Calculated density and elastic constant C11 for crystals of space group P4/mmm

The table lists the density and elastic constant C11 of 9 crystals of space group P4/mmm. All values were calculated with MACE-MPA-0 in MACE.

```
crystal     density (g/cm³)  C11 (GPa)
Cs2AuSbI6              4.93       44.6
Ba2ZrSnSe6             5.23       82.4
InAuO                 10.15      130.3
Al2PtRh               10.37      170.0
TiTaAl2                7.14      285.3
Fe9Ni2Pt               9.22      307.6
Eu2ZrTiO6              6.60      320.4
SrNbAl2O6              5.36      336.6
WSeO6                  5.47      428.2
```

The density and the elastic constant C11 are not related in any clear way here. At the top of the range in elastic constant C11 stands WSeO6, with 428.2 GPa. At the bottom stands Cs2AuSbI6, with 44.6 GPa. Averaged over the 4 crystals that contain oxygen, the elastic constant C11 is 303.9 GPa. Averaged over the others, it is 178.0 GPa.